### Bulk modulus, maximum zone-centre phonon frequency without LO shift and elastic constant C11 in a set of crystals of three elements

This table collects calculated bulk modulus, maximum zone-centre phonon frequency without LO shift and elastic constant C11 for 11 crystals of three elements, obtained with PET-MAD-S 1.6 in UPET.

| crystal | bulk modulus (GPa) | max. phonon at Γ, no LO shift (cm⁻¹) | C11 (GPa) |
|---|---|---|---|
| In3Au2Pd (R3m) | 81 | 174.1 | 89.6 |
| InCuSe2 (P-4m2) | 59 | 204.7 | 96.5 |
| TaRuGe (P-6m2) | 196 | 243.4 | 332.0 |
| Cd5TeS4 (R-3m) | 74 | 277.4 | 110.5 |
| Si14GeSn (P-42m) | 82 | 490.9 | 131.1 |
| Sc3GaC (Pm-3m) | 109 | 509.9 | 255.0 |
| Zr2SeC (R-3m) | 144 | 545.9 | 266.1 |
| Hf3Ti4N7 (R-3m) | 245 | 560.4 | 423.1 |
| In7P3N4 (R3m) | 95 | 563.5 | 156.9 |
| Ta2GeC (R-3m) | 165 | 629.0 | 277.2 |
| Ge2SnN4 (R3m) | 212 | 878.3 | 407.9 |

The highest maximum zone-centre phonon frequency without LO shift belongs to Ge2SnN4, at 878.3 cm⁻¹, while In3Au2Pd has the lowest, at 174.1 cm⁻¹. As a tendency, the elastic constant C11 increases with the maximum zone-centre phonon frequency without LO shift, so crystals with a higher maximum zone-centre phonon frequency without LO shift mostly show a higher elastic constant C11. Compared with TaRuGe, In7P3N4 has a higher maximum zone-centre phonon frequency without LO shift (563.5 cm⁻¹ against 243.4 cm⁻¹) but a lower elastic constant C11 (156.9 GPa against 332.0 GPa), which runs against the trend.